### Point defects in crystals that contain phosphorus, calculated maximum shift of a host atom and outward shift of the neighbours

Below are maximum shift of a host atom and outward shift of the neighbours of 15 point defects in crystals that contain phosphorus. All values were calculated in UPET 0.3.1 with PET-OMat-S.

| crystal | crystal structure | defect | max. shift of a host atom (Å) | mean outward shift of neighbours (Å) |
|---|---|---|---|---|
| B3Sb2P | P3m1 | P vacancy, +1% biaxial strain in the (0001) plane, cell of 53 atoms | 0.494 | 0.3 |
| Al3Ga2AsP4 | Cm | P-on-Al antisite (site 2 of 3), cell of 30 atoms | 0.047 | 0.0 |
| Ga5InP6 | Cm | P vacancy (site 4 of 4), cell of 35 atoms | 0.468 | 0.0 |
| In2AsP | P-4m2 | In-on-P antisite, cell of 32 atoms | 0.210 | 0.2 |
| Al3Ga3As4P2 | P3m1 | Ga vacancy (site 1 of 3), cell of 35 atoms | 0.294 | -0.2 |
| Al2Ga3As3P2 | R3m | As-on-P antisite (next to 3 Al and 1 Ga), cell of 30 atoms | 0.068 | 0.1 |
| MgCuP | Pnma | P vacancy, cell of 23 atoms | 0.154 | -0.1 |
| Al2BP3 | I-4m2 | B vacancy, cell of 29 atoms | 0.231 | 0.2 |
| TaWMoP3 | Amm2 | P vacancy (next to 4 Ta and 2 W), cell of 29 atoms | 0.075 | 0.0 |
| AlSiP3 | Pnma | P-on-Si antisite, cell of 40 atoms | 0.049 | 0.0 |
| AlPS4 | I-4 | Al-on-P antisite, cell of 30 atoms | 0.225 | 0.2 |
| Ga2In2SbP3 | Cmm2 | In vacancy, cell of 31 atoms | 0.932 | -0.4 |
| Ga4As3P | P-43m | As-on-Ga antisite, cell of 32 atoms | 0.199 | 0.1 |
| AlInB2P4 | R3m | P vacancy (next to 1 Al and 3 B), cell of 31 atoms | 0.944 | 0.7 |
| Al3As2P | I-4m2 | As vacancy, cell of 53 atoms | 0.225 | -0.1 |

Outward shift of the neighbours and maximum shift of a host atom show no clear relation in this table. At 0.944 Å, the maximum shift of a host atom of the P vacancy in AlInB2P4 is the largest maximum shift of a host atom in the table. At 0.047 Å, that of the P-on-Al antisite in Al3Ga2AsP4 is the smallest maximum shift of a host atom.